## Survey of change in volume per atom and distance to the site's neighbours across point defects in crystals that contain aluminium

The 6 point defects in crystals that contain aluminium considered here were each calculated with OFR2, using VASP 6.6.1, and their change in volume per atom and distance to the site's neighbours are collected in the table.

| crystal | crystal structure | defect | change in volume (%) | mean distance to neighbours (Å) |
|---|---|---|---|---|
| AlBiO3 | R3c | In-doped, cell of 40 atoms | 4.0 | 2.112 |
| AlB2 | P6/mmm | Si-doped, cell of 24 atoms | 1.0 | 2.414 |
| Al4In4Sb3As5 | Cm | 25% Si | −0.5 | 2.467 |
| AlNi | CsCl type | 25% Cr | 2.1 | 2.493 |
| Nb2Al3Cu | P6_3/mmc | 25% Pd | 0.9 | 2.508 |
| Al2Cu | I4/mcm | 25% Ir | 2.5 | 2.543 |

No clear relation between change in volume per atom and distance to the site's neighbours is apparent in this table. With a distance to the site's neighbours of 2.543 Å, Al2Cu with 25% Ir stands at the top of the set. In-doped AlBiO3 stands at the bottom, with 2.112 Å.